For 15 crystals of space group R3m, the density of states near the Fermi level and density were calculated with PBE+D3(BJ) in VASP 6.6.1 and collected in the table below. Unlike the other columns, the mean atomic mass came directly from the formula of each crystal.

| crystal | DOS within 0.2 eV of the Fermi level (states/eV per atom) | mean atomic mass (u) | density (g/cm³) |
|---|---|---|---|
| YInCl2 | 1.03 | 69 | 4.442 |
| SiPbSb2 | 0.31 | 120 | 5.713 |
| GePbAs2 | 0.16 | 107 | 5.937 |
| AlCuAsBr | 0.43 | 61 | 4.892 |
| MgMnPCl | 0.60 | 36 | 3.217 |
| AlInTeSe2 | 0.26 | 85 | 5.781 |
| PtWS4 | 0.48 | 85 | 7.811 |
| GaSbTe3 | 0.33 | 115 | 6.672 |
| NbTe2 | 0.90 | 116 | 7.624 |
| AlBSb2 | 0.06 | 70 | 4.991 |
| GaTlTeSe | 0.11 | 120 | 6.726 |
| VS2 | 0.56 | 38 | 3.929 |
| Al2CuS4 | 0.24 | 35 | 3.175 |
| MnGa2S4 | 0.27 | 46 | 3.849 |
| ZnSnPbS4 | 0.28 | 74 | 4.897 |

- No clear connection between the mean atomic mass and the density of states near the Fermi level appeared in these data.
- The density of states near the Fermi level ranged from 0.06 states/eV per atom for AlBSb2 to 1.03 states/eV per atom for YInCl2.
- With almost equal mean atomic masses, 69 u for YInCl2 and 70 u for AlBSb2, the two crystals still differed clearly in density of states near the Fermi level: 1.03 states/eV per atom against 0.06 states/eV per atom.